**Crystals of space group P-6m2 that contain nitrogen: density and volume per atom**

For 14 crystals of space group P-6m2 that contain nitrogen, I calculated density and volume per atom with PET-MAD-S 1.6 in UPET, and the table collects them. Mean atomic mass in the table comes from the formula, not from the calculations.

| crystal | mean atomic mass (u) | density (g/cm³) | volume per atom (Å³) |
|---|---|---|---|
| HfMo5N6 | 61.9 | 10.03 | 10.237 |
| HfMo2N3 | 68.7 | 10.73 | 10.635 |
| Nb4VC2N3 | 48.9 | 7.55 | 10.741 |
| Sc2TaNbN4 | 52.5 | 8.10 | 10.755 |
| Ta2NbN3 | 82.8 | 12.75 | 10.781 |
| HfNbN2 | 74.9 | 11.24 | 11.055 |
| InAlN2 | 42.5 | 5.63 | 12.520 |
| ZnSnN2 | 53.0 | 6.89 | 12.780 |
| Li2NCl | 15.8 | 2.04 | 12.907 |
| Sc2TiAgN4 | 37.7 | 4.83 | 12.973 |
| ScV2IN2 | 50.3 | 5.94 | 14.058 |
| La2TiS2N2 | 59.7 | 5.19 | 19.083 |
| La2HfS2N2 | 78.3 | 6.44 | 20.204 |
| La2ZrS2N2 | 65.9 | 5.32 | 20.545 |

In general, a larger volume per atom goes with a lower density in this table. Not every crystal follows the trend. For La2HfS2N2 the volume per atom is 20.204 Å³, larger than the 12.907 Å³ of Li2NCl, and still its density (6.44 g/cm³) is higher than that of Li2NCl (2.04 g/cm³). Although La2HfS2N2 has the larger volume per atom, it is still denser than Li2NCl, because its atoms are heavier on average: 78.3 u against 15.8 u. Density is mean atomic mass over volume per atom, so the heavier atoms more than make up for the extra space. Mean volume per atom: 19.944 Å³ for the 3 crystals that contain sulfur, 11.767 Å³ for all the others.